# Crystals that contain tin: computed densities of states near the Fermi level

For 13 crystals that contain tin, the densities of states near the Fermi level were calculated with PBE using GPAW 26.7.0. The values are given below. No calculation is needed for the mean atomic mass, which is fixed by the formula of each crystal.

| crystal | structure | mean atomic mass (u) | DOS within 0.2 eV of the Fermi level (states/eV per atom) |
|---|---|---|---|
| Y2InSn5 | I4/mmm | 110.77 | 0.50 |
| SrZnPdSn2 | I-4m2 | 99.37 | 0.37 |
| Li4Zn2SnPb | R-3m | 60.55 | 0.32 |
| K2HgSnI6 | P4/mmm | 115.89 | 0.14 |
| HgSnBi2 | R3m | 184.31 | 0.28 |
| Ag4Sn | Ccce | 110.04 | 0.38 |
| Na2AgSn | P6_3/mmc | 68.14 | 0.56 |
| La2Au2SnAs | P-6m2 | 144.23 | 0.79 |
| SnPbTe3 | R3m | 141.74 | 0.49 |
| GeSn2Pb | R3m | 129.31 | 0.17 |
| Mg2Ni2Sn | P4/mbm | 56.94 | 0.61 |
| Au3Pd3Sn2 | R-3m | 143.45 | 0.42 |
| GaSn | Imm2 | 94.22 | 0.49 |

The highest density of states near the Fermi level in the table is found for La2Au2SnAs (0.79 states/eV per atom), and the lowest density of states near the Fermi level for K2HgSnI6 (0.14 states/eV per atom). Within this table, density of states near the Fermi level cannot be predicted from mean atomic mass in any evident way. The density of states near the Fermi level of La2Au2SnAs (0.79 states/eV per atom) and that of Au3Pd3Sn2 (0.42 states/eV per atom) differ clearly, even though their mean atomic mass is almost the same (144.23 u and 143.45 u).